## Table of elastic constant C12, mean nearest-neighbour distance and shear modulus for crystals of space group F-43m

Calculations with PET-OMAD-S in UPET 0.3.1 were carried out for 10 crystals of space group F-43m, and the resulting elastic constant C12, mean nearest-neighbour distance and shear modulus are tabulated below.

```
crystal     C12 (GPa)  mean nearest-neighbour distance (Å)  shear modulus (GPa)
Na2LiPb            17                               3.1815                    7
Na2AgSn            31                               3.0360                   16
CaLiAlAg           41                               2.9281                   11
MgIn4CdTe8         39                               2.8511                   12
Li2AuSn            58                               2.7852                   24
NbVMo2            147                               2.7034                   59
MgIn4CdSe8         51                               2.6521                   11
MgIn4CdS8          60                               2.5288                   22
HfSn5N8           132                               2.1129                  103
Si5CN8            186                               1.7234                  179
```

A mean nearest-neighbour distance of 3.1815 Å is calculated for Na2LiPb, the largest value in the table. The smallest, 1.7234 Å, belongs to Si5CN8. The elastic constant C12 mostly decreases as the mean nearest-neighbour distance increases. An exception is NbVMo2: its mean nearest-neighbour distance is larger than that of MgIn4CdS8 (2.7034 Å against 2.5288 Å), yet its elastic constant C12 is higher (147 GPa against 60 GPa).